For 17 crystals of space group P-3m1, we collect here the mean nearest-neighbour distance and minimum direct gap as calculated with PBEsol using the unnamed code.

| crystal | mean nearest-neighbour distance (Å) | minimum direct gap (eV) |
|---|---|---|
| SiGeO4 | 1.6523 | 3.8 |
| K3NaS2O8 | 1.8076 | 5.6 |
| LuScAl2O6 | 1.9193 | 4.1 |
| K2GeF6 | 2.0449 | 6.1 |
| K2TiF6 | 2.0804 | 5.0 |
| Rb4NbGaF12 | 2.0957 | 3.4 |
| Ba3TiSn2O9 | 2.1807 | 3.0 |
| Ba3Zr2TiO9 | 2.1956 | 2.7 |
| Ba2CaSn3O9 | 2.2046 | 1.3 |
| Sc5InN6 | 2.2399 | 1.2 |
| MgBe2P2 | 2.2894 | 2.7 |
| La2SeO2 | 2.5311 | 2.5 |
| SrPbO2 | 2.5477 | 0.9 |
| Y2S3 | 2.7000 | 1.9 |
| MgCdSe2 | 2.7718 | 0.8 |
| Mg3Sb2 | 2.8736 | 1.1 |
| Sr3P2 | 3.0561 | 1.1 |

At one end of the range sits Sr3P2, with a mean nearest-neighbour distance of 3.0561 Å. At the other end is SiGeO4, with 1.6523 Å. In this set the mean nearest-neighbour distance and the minimum direct gap pull in opposite directions: where the mean nearest-neighbour distance is larger, the minimum direct gap is mostly smaller. K2GeF6 does not fit this tendency: its mean nearest-neighbour distance is larger than that of SiGeO4 (2.0449 Å against 1.6523 Å), yet its minimum direct gap is larger (6.1 eV against 3.8 eV). We see a further exception when comparing MgBe2P2 with Ba2CaSn3O9. The mean nearest-neighbour distance is larger for MgBe2P2 than for Ba2CaSn3O9 (2.2894 Å and 2.2046 Å), whereas the minimum direct gap of MgBe2P2, 2.7 eV, is larger than the 1.3 eV of Ba2CaSn3O9.